Films that contain cobalt: calculated work function, density of states near the Fermi level and surface energy

The table lists the work function, density of states near the Fermi level and surface energy of 8 films that contain cobalt, calculated with PBE in VASP.

```
crystal	crystal structure	film	work function (eV)	DOS within 0.2 eV of the Fermi level (states/eV per atom)	surface energy (J/m²)
Zr4CoAu(100)	I422	6.7 Å	3.1	1.288	1.655
CdCo2Si(110)	P4/mmm	5.9 Å	4.4	1.207	1.532
Ta3Co2Mo(110)	Fmm2	6.4 Å	4.4	1.198	2.816
Fe2Co(100)	Fmmm	7.1 Å	3.9	0.967	2.512
TiVCo2Si2(010)	P2_1/m	3.6 Å	4.6	0.920	2.396
FeCo2Si(110)	Heusler	6.0 Å	4.8	0.751	1.953
GaCo(110)	CsCl type	10.2 Å	4.8	0.668	1.411
Co2MoB4(100)	Immm	7.6 Å	5.2	0.528	3.019
```

Ordering the crystals by density of states near the Fermi level does not produce a recognizable trend in the surface energy.